Calculated product of resistivity and mean free path, formation energy and density of states near the Fermi level of crystals that contain tungsten

We calculated the product of resistivity and mean free path, formation energy and density of states near the Fermi level of 13 crystals that contain tungsten. The method was r2SCAN, and the runs were done in the unnamed code. The mean atomic mass is not a calculated result. It follows directly from the formula.

\begin{tabular}{lrrrr}
\hline
crystal & resistivity × mean free path (×10⁻¹⁶ Ω m²) & mean atomic mass (u) & formation energy (eV/atom) & DOS within 0.2 eV of the Fermi level (states/eV per atom) \\
\hline
VWC2 (P-4m2) & 9.4 & 64.70 & 0.159 & 0.59 \\
ZrTi2WN2 (Amm2) & 13.8 & 66.47 & -1.096 & 0.52 \\
Ru3WSi2 (P4/mmm) & 11.0 & 90.54 & -0.468 & 0.33 \\
ZrNbW2N2 (Amm2) & 11.9 & 96.64 & -0.608 & 0.57 \\
TaWC2 (Pmm2) & 8.5 & 97.20 & -0.244 & 0.60 \\
WMoSi (R3m) & 5.8 & 102.62 & 0.254 & 0.96 \\
WP (WC type) & 10.6 & 107.41 & -0.425 & 0.36 \\
Al2PtW (P4/mmm) & 9.0 & 108.22 & -0.451 & 0.43 \\
Nb3W (Fm-3m) & 4.9 & 115.64 & -0.024 & 1.06 \\
W2Ge3 (I4/mmm) & 13.2 & 117.11 & 0.310 & 0.49 \\
TaAlWMo (F-43m) & 7.1 & 121.93 & 0.047 & 1.01 \\
NbW2 (I4/mmm) & 9.7 & 153.53 & -0.062 & 0.38 \\
Ta2W (P-3m1) & 6.5 & 181.91 & -0.055 & 0.92 \\
\hline
\end{tabular}

Nb3W has the highest density of states near the Fermi level here, 1.06 states/eV per atom. Ru3WSi2 has the lowest, 0.33 states/eV per atom. Now compare the product of resistivity and mean free path with the density of states near the Fermi level. Crystals whose product of resistivity and mean free path is larger mostly have a lower density of states near the Fermi level. This is a tendency, not a strict rule. ZrTi2WN2 and WP break the pattern. The product of resistivity and mean free path of ZrTi2WN2 is larger: 13.8 ×10⁻¹⁶ Ω m² against 10.6 ×10⁻¹⁶ Ω m². But its density of states near the Fermi level is higher: 0.52 states/eV per atom against 0.36 states/eV per atom. Take the 3 crystals that contain tantalum as one group. Their density of states near the Fermi level averages 0.84 states/eV per atom. Everything else averages 0.57 states/eV per atom.